# Films that contain oxygen, computed minimum direct gap and ionisation energy

The table lists minimum direct gap and ionisation energy for 14 films that contain oxygen. All values were calculated with LDA in SIESTA. These calculations start from structures relaxed with another method, r2SCAN.

| crystal | crystal structure | film | minimum direct gap (eV) | ionisation energy (eV) |
|---|---|---|---|---|
| Al4GeO8(001) | C2/m | 22.7 Å | 2.0 | 6.92 |
| Ge2SnO6(001) | C2/c | 10.6 Å | 1.2 | 7.32 |
| Ag2SO4(010) | Fddd | 11.3 Å | 1.4 | 6.33 |
| Sr2HfSnO6(100) | I4/m | 11.4 Å | 2.7 | 6.14 |
| Nb2O5(010) | Pmmn | 12.9 Å | 2.2 | 6.02 |
| LiTaO2(11-20) | P6_3/mmc | 7.2 Å | 0.2 | 3.12 |
| Na3BiO4(100) | I-42m | 7.9 Å | 0.7 | 5.84 |
| HfNbO4(100) | P-42_1m | 9.6 Å | 0.5 | 4.63 |
| KTcO4(001) | I4_1/a | 12.6 Å | 3.4 | 7.69 |
| IrO2(110) | I4_1/amd | 5.5 Å | 0.2 | 5.81 |
| MgZn2Cd3O6(10-10) | P31m | 10.1 Å | 1.0 | 5.89 |
| InGaZnO4(11-20) | R3m | 8.2 Å | 1.6 | 6.37 |
| YNbO4(001) | P2/c | 10.5 Å | 3.5 | 7.26 |
| ZrO2(101) | P4_2/nmc | 14.7 Å | 3.6 | 6.91 |

Compare Ge2SnO6(001) and YNbO4(001). The ionisation energy is 7.32 eV and 7.26 eV, nearly equal. The minimum direct gap is 1.2 eV and 3.5 eV, clearly different. A higher ionisation energy mostly goes with a larger minimum direct gap. Ge2SnO6(001) and Sr2HfSnO6(100) break the trend. The ionisation energy is higher for Ge2SnO6(001) (7.32 eV) than for Sr2HfSnO6(100) (6.14 eV). The minimum direct gap is smaller for Ge2SnO6(001) (1.2 eV) than for Sr2HfSnO6(100) (2.7 eV).